# Calculated lattice parameter a, minimum direct gap and density of crystals of space group C2/m that contain oxygen

Listed below are 6 crystals of space group C2/m that contain oxygen together with their lattice parameter a, minimum direct gap and density, as calculated with PBE+D4 in CP2K. Unlike the other columns, the mean atomic mass is not calculated but read off from the formula.

```
crystal	a (Å)	minimum direct gap (eV)	mean atomic mass (u)	density (g/cm³)
CuPH2O2	10.319	1.138	21	3.1
GaInO3	13.078	1.487	47	6.1
GaBiO3	12.115	1.738	65	8.0
Mg3Zn2O5	10.045	2.608	28	4.8
AgPH2O2	9.724	2.670	29	3.6
LiPH2O2	9.505	5.395	12	1.6
```

In this set, no crystal exceeds GaInO3 in lattice parameter a (13.078 Å), and none falls below LiPH2O2 (9.505 Å). The minimum direct gap and the lattice parameter a broadly run against each other: where the minimum direct gap is larger, the lattice parameter a is usually smaller. One exception is GaInO3: its minimum direct gap of 1.487 eV is larger than that of CuPH2O2 (1.138 eV), but its lattice parameter a, 13.078 Å, is larger than the 10.319 Å of CuPH2O2. The 3 crystals that contain phosphorus have a mean lattice parameter a of 9.849 Å, the others one of 11.746 Å.